### Single layers compared by effective electron mass and in-plane Young's modulus

None of the values in this table are measured. The effective electron mass and in-plane Young's modulus of these 11 single layers come from r2SCAN calculations carried out in VASP.

| crystal | electron mass (mₑ) | in-plane Young's modulus (N/m) |
|---|---|---|
| Bi2Te3 | 0.107 | 55 |
| GeBi2Te4 | 0.108 | 84 |
| SnSb2Te4 | 0.113 | 79 |
| PbI2 | 0.286 | 15 |
| PtSe2 | 0.292 | 76 |
| PbIF | 0.312 | 47 |
| Al2TeSe | 0.434 | 68 |
| HfS2 | 0.456 | 86 |
| SbI3 | 0.466 | 14 |
| HfSeS | 0.688 | 79 |
| TiSeS | 1.611 | 64 |

If we sort the table by effective electron mass, TiSeS comes out on top with 1.611 mₑ and Bi2Te3 at the bottom with 0.107 mₑ. For this set of crystals, effective electron mass and in-plane Young's modulus appear to be unrelated. Among the crystals that contain sulfur, of which there are 3, the effective electron mass averages 0.918 mₑ. The rest of the table averages 0.265 mₑ. A similar effective electron mass does not mean a similar in-plane Young's modulus. For Bi2Te3 the values are 0.107 mₑ and 55 N/m, for GeBi2Te4 they are 0.108 mₑ and 84 N/m.